Values of band gap, density and volume per atom in crystals of space group P4/mmm that contain fluorine

This table covers 7 crystals of space group P4/mmm that contain fluorine. Their band gap, density and volume per atom were obtained from calculations with PBE+D4 in CP2K 2026.2.

```
crystal     band gap (eV)  density (g/cm³)  volume per atom (Å³)
Na4SrTe2F2          0.565            2.802                 31.13
Na4SrSe2F2          1.232            2.487                 27.86
Rb2NaBiF6           3.270            4.258                 20.16
K2NaBiF6            3.316            3.601                 19.56
Rb2SrZnF6           4.494            3.922                 18.54
Rb2MgZnF6           4.413            4.315                 14.42
CaF2                4.998            3.049                 14.17
```

The band gap is largest for CaF2, with 4.998 eV, and smallest for Na4SrTe2F2, with 0.565 eV. Where the band gap is larger, the volume per atom is usually smaller.

Take Rb2SrZnF6 and Rb2MgZnF6. The band gap of Rb2SrZnF6 is larger, 4.494 eV against 4.413 eV, but its volume per atom, 18.54 Å³, is larger than that of Rb2MgZnF6, 14.42 Å³. Averaged over the 4 crystals that contain sodium, the band gap is 2.096 eV, compared with 4.635 eV for the remaining entries.